# A computational survey of density, volume per atom and formation energy in crystals that contain niobium

I calculated the density, volume per atom and formation energy of 11 crystals that contain niobium with PBEsol in the unnamed code and list the results in the table below.

| crystal | structure | density (g/cm³) | volume per atom (Å³) | formation energy (eV/atom) |
|---|---|---|---|---|
| TaNbN2 | Cmc2_1 | 11.8 | 10.644 | −1.33 |
| NbW4Si7Ge3 | Cm | 9.8 | 14.013 | −0.35 |
| NbAlMo | P3m1 | 7.5 | 16.032 | −0.16 |
| TaNbTe5Se3 | P1 | 7.3 | 26.135 | −0.41 |
| ZrTiNbN3 | P3m1 | 7.2 | 10.521 | −1.66 |
| Ba3SrNb2Al2O12 | I4mm | 6.2 | 12.499 | −3.01 |
| ZrNbMo2Si8 | Amm2 | 5.7 | 14.640 | −0.42 |
| ZrTi2NbSi6Ge2 | C222 | 5.5 | 14.957 | −0.61 |
| TiNb2VO8 | Immm | 5.2 | 10.896 | −2.71 |
| SrSc2NbO6 | Pmc2_1 | 5.2 | 11.784 | −3.10 |
| NaLiNb4O10 | C2/m | 4.8 | 12.072 | −2.53 |

- Crystals with a larger volume per atom tend to have a higher formation energy as well.
- An exception: Ba3SrNb2Al2O12 has a larger volume per atom than TaNbN2 (12.499 Å³ against 10.644 Å³), yet its formation energy of −3.01 eV/atom is lower than the −1.33 eV/atom of TaNbN2.
- Of all entries, TaNbTe5Se3 has the largest volume per atom (26.135 Å³) and ZrTiNbN3 the smallest (10.521 Å³).